Computed work function and density of states near the Fermi level, films with (11-20) faces

GPAW was used with LDA to calculate the work function and density of states near the Fermi level of the 8 films with (11-20) faces tabulated below. Before these calculations, all geometries had been optimised using r2SCAN.

| crystal | crystal structure | film | work function (eV) | DOS within 0.2 eV of the Fermi level (states/eV per atom) |
|---|---|---|---|---|
| MoP(11-20) | WC type | 9.6 Å | 4.813 | 0.925 |
| Ag2F(11-20) | CdI2 type | 5.9 Å | 5.102 | 0.176 |
| HfBe2(11-20) | P6/mmm | 9.4 Å | 4.397 | 0.960 |
| TaNbC(11-20) | P3m1 | 4.7 Å | 3.790 | 0.877 |
| ZrTi2(11-20) | P-6m2 | 4.7 Å | 3.738 | 1.586 |
| Si3C(11-20) | P3m1 | 10.1 Å | 4.764 | 0.144 |
| PtRu(11-20) | WC type | 5.5 Å | 5.256 | 1.711 |
| AlCu(11-20) | WC type | 5.5 Å | 4.301 | 0.486 |

There is no discernible trend connecting density of states near the Fermi level with work function in this set.